Computed distance to the site's neighbours and maximum gap near the Fermi level of selected point defects in crystals that contain sulfur

Unnamed-code calculations at the PBEsol level gave the distance to the site's neighbours and maximum gap near the Fermi level of 10 point defects in crystals that contain sulfur shown in the table.

```
crystal    crystal structure                                              defect  mean distance to neighbours (Å)  max. gap near the Fermi level (eV)
Cs4Au6S5                P31m                                            12.5% Ba                            3.863                               2.130
BaZnSO                  Cmcm                          La-doped, cell of 32 atoms                            2.519                               2.032
MgZnCd2S4                 Pm   6.25% Cl, −1.2% biaxial strain in the (001) plane                            2.737                               1.498
Bi2S3                      –                   Br-doped, sheet, cell of 30 atoms                            3.068                               1.369
WMoSe2S2                   –                                     12.5% Cl, sheet                            2.494                               1.117
CaS                rock salt                                              25% Bi                            2.932                               1.055
AgGaS2                 I-42d                          Al-doped, cell of 64 atoms                            2.266                               0.978
InCd2AgS4              I-42m                          Al-doped, cell of 40 atoms                            2.275                               0.695
Cd5HgS6                 P3m1                           P-doped, cell of 36 atoms                            2.486                               0.504
PtS                 P4_2/mmc  2.78% As, −0.75% biaxial strain in the (001) plane                            2.365                               0.488
```

A larger maximum gap near the Fermi level usually goes together with a larger distance to the site's neighbours in this table. This does not hold for La-doped BaZnSO and Br-doped Bi2S3: La-doped BaZnSO has the larger maximum gap near the Fermi level of the two, 2.032 eV compared with 1.369 eV, while its distance to the site's neighbours of 2.519 Å is smaller than the 3.068 Å of Br-doped Bi2S3. Of all crystals in the table, Cs4Au6S5 with 12.5% Ba has the largest distance to the site's neighbours, at 3.863 Å. Al-doped AgGaS2 has the smallest, at 2.266 Å.